This data set holds 9 crystals that contain boron with their density of states near the Fermi level and maximum atomic spin moment, all calculated with LDA using SIESTA.

```
crystal,structure,DOS within 0.2 eV of the Fermi level (states/eV per atom),max. spin moment of an atom (μB)
Fe2CoNiB2,Fmm2,1.10,1.26
Fe2B,I4/mcm,1.00,1.26
Fe2CoPtB2,Fmm2,0.95,1.87
MnFe2CoB2,Fmm2,0.93,1.35
FeCoB2,Pmc2_1,0.67,0.78
MnCoB2,I-4m2,0.66,1.29
FeCoB2,I-4m2,0.59,1.32
MnCoNi2B4,Pm,0.44,0.00
MnB2,P6/mmm,0.32,1.58
```

No clear connection between the maximum atomic spin moment and the density of states near the Fermi level appeared in these data.

Whether every crystal in this data set can be made was not shown by these calculations. Some are known only on paper.